A data brief on films that contain cobalt: surface energy and mean nearest-neighbour distance

We calculated the surface energy and mean nearest-neighbour distance of 13 films that contain cobalt with PET-OMat-S, using UPET. The results are summarized in the table.

```
crystal	crystal structure	film	surface energy (J/m²)	mean nearest-neighbour distance (Å)
Fe2CoNi(001)	Cmcm	8.1 Å	2.056	2.4072
CoPd(11-20)	R-3m	8.0 Å	1.685	2.5111
Co2NiIr(100)	P2_1/m	5.1 Å	2.534	2.4034
MnCoNi2(110)	Pmmm	4.1 Å	1.896	2.4179
CoAg(10-10)	R-3m	6.2 Å	0.952	2.5243
CoRh(11-20)	WC type	6.6 Å	2.367	2.5027
CoNiCu(010)	Imm2	8.8 Å	2.171	2.4517
Co4Pd3(100)	C2/m	15.6 Å	1.909	2.4905
Fe5Co(010)	Cmmm	6.0 Å	2.551	2.4494
Fe2CoPt(010)	Immm	8.5 Å	1.891	2.4722
CoMoSi(110)	half-Heusler	9.7 Å	1.869	2.3392
CoPt(110)	P4/mmm	7.5 Å	2.176	2.5750
SrCoGe2O6(001)	C2/c	5.3 Å	0.893	1.8464
```

Knowing the surface energy of a crystal here says little about its mean nearest-neighbour distance. The highest surface energy in the table belongs to Fe5Co(010), at 2.551 J/m², and the lowest to SrCoGe2O6(001), at 0.893 J/m².